For 9 boron vacancies, the table gives the maximum shift of a host atom and density of states near the Fermi level that VASP yields at the PBEsol level.

```
crystal   crystal structure                                                                 defect  max. shift of a host atom (Å)  DOS within 0.4 eV of the Fermi level (states/eV per atom)
Ti2SnB             P6_3/mmc                                            B vacancy, cell of 31 atoms                           0.05                                                       0.49
MoB                    Cmcm                                            B vacancy, cell of 27 atoms                           0.03                                                       0.43
GdB6                  Pm-3m                                            B vacancy, cell of 27 atoms                           0.08                                                       0.42
Sc2BC2               I4/mmm  B vacancy, −0.75% biaxial strain in the (001) plane, cell of 24 atoms                           0.22                                                       0.37
VReB4                 P-6m2                              B vacancy (site 1 of 2), cell of 23 atoms                           0.26                                                       0.35
WB2                P6_3/mmc                              B vacancy (site 1 of 3), cell of 47 atoms                           0.06                                                       0.29
Ga3BSbP3               P3m1                                            B vacancy, cell of 31 atoms                           1.63                                                       0.17
CsB3C5                 Amm2                      B vacancy (next to 2 B and 1 C), cell of 35 atoms                           0.16                                                       0.16
La4B2N5                C2/m                                            B vacancy, cell of 32 atoms                           0.40                                                       0.13
```

The B vacancy in Ti2SnB shows the highest density of states near the Fermi level in the table (0.49 states/eV per atom), while the B vacancy in La4B2N5 shows the lowest (0.13 states/eV per atom). A larger maximum shift of a host atom tends to go with a lower density of states near the Fermi level in this set. One exception involves the B vacancy in Sc2BC2 and the B vacancy in WB2. The maximum shift of a host atom of the B vacancy in Sc2BC2 is larger (0.22 Å against 0.06 Å), but its density of states near the Fermi level is higher (0.37 states/eV per atom against 0.29 states/eV per atom).